# Computed formation energy, density and volume per atom for crystals that contain zinc

We computed the formation energy, density and volume per atom of 8 crystals that contain zinc at the PBE level in VASP, and the table gathers the values. Unlike the calculated values, the mean atomic mass comes from the formula rather than from the calculations.

| crystal | formation energy (eV/atom) | density (g/cm³) | volume per atom (Å³) | mean atomic mass (u) |
|---|---|---|---|---|
| Zn2Al2GaInO8 (Pm) | -2.070 | 5.337 | 11.05 | 36 |
| Zn5CoO6 (Cm) | -1.299 | 5.398 | 12.35 | 40 |
| Ca2ZnCdO4 (P-42m) | -1.998 | 4.151 | 16.10 | 40 |
| ZnBeS2 (P-4m2) | -0.896 | 3.345 | 17.19 | 35 |
| Y2ZnRh (P4/mmm) | -0.601 | 6.678 | 21.52 | 87 |
| Mg2Zn2Te2SeS (P4mm) | -0.638 | 4.971 | 22.78 | 68 |
| ZnHgSiSe4 (I-4) | -0.439 | 5.363 | 26.98 | 87 |
| Zn2Hg2Te3Se (Cm) | -0.297 | 6.531 | 31.58 | 124 |

As a rule, though not a strict one, the volume per atom increases along with the formation energy. Zn5CoO6 and Ca2ZnCdO4 run against this pattern. Zn5CoO6 has the higher formation energy (-1.299 eV/atom vs. -1.998 eV/atom), and still its volume per atom, 12.35 Å³, is smaller than the 16.10 Å³ found for Ca2ZnCdO4. At the top end of the volume per atom values sits Zn2Hg2Te3Se with 31.58 Å³. At the bottom end is Zn2Al2GaInO8 with 11.05 Å³. The 3 crystals that contain selenium have a mean volume per atom of 27.11 Å³, compared with 15.64 Å³ for the rest.